Calculations with PBEsol in the unnamed plane-wave code supplied the shortest interatomic distances for the 18 crystals that contain nitrogen listed here. The column for mean atomic mass stands apart from the others, since it is obtained from the formula alone.

```
crystal	structure	shortest distance (Å)	mean atomic mass (u)
Be3N2	R3m	1.646	11.0
Mg2VN3	Cmc2_1	1.765	23.6
Ti2N	I4_1/amd	2.030	36.6
Ge3N4	P6_3/m	1.835	39.1
Mn4N	Pm-3m	1.843	46.8
Ni3CuN	Pm-3m	1.842	50.7
Fe8N	I4/mmm	1.802	51.2
LaNbN3	R3c	2.007	54.8
MoN	rock salt	2.147	55.0
MoN	NiAs type	2.158	55.0
MoN	P6_3mc	2.118	55.0
Ti2InN	P6_3/mmc	2.078	56.1
LaWN3	R-3c	2.003	73.0
LaReN3	cubic perovskite	1.961	73.4
LaN	P4/nmm	2.558	76.5
Hf3N4	Fd-3m	2.070	84.5
LuN	CsCl type	2.506	94.5
W2N	P-3m1	2.157	127.2
```

Among these crystals, LaN has the largest shortest interatomic distance, at 2.558 Å, and Be3N2 the smallest, at 1.646 Å. Crystals with a higher mean atomic mass tend, on the whole, to have a larger shortest interatomic distance as well. The trend fails for Hf3N4 against MoN (NiAs type): Hf3N4 leads in mean atomic mass (84.5 u against 55.0 u), but its shortest interatomic distance is smaller (2.070 Å against 2.158 Å). Fe8N and Ti2N form another exception: Fe8N has the higher mean atomic mass (51.2 u against 36.6 u), yet its shortest interatomic distance of 1.802 Å is smaller than the 2.030 Å of Ti2N.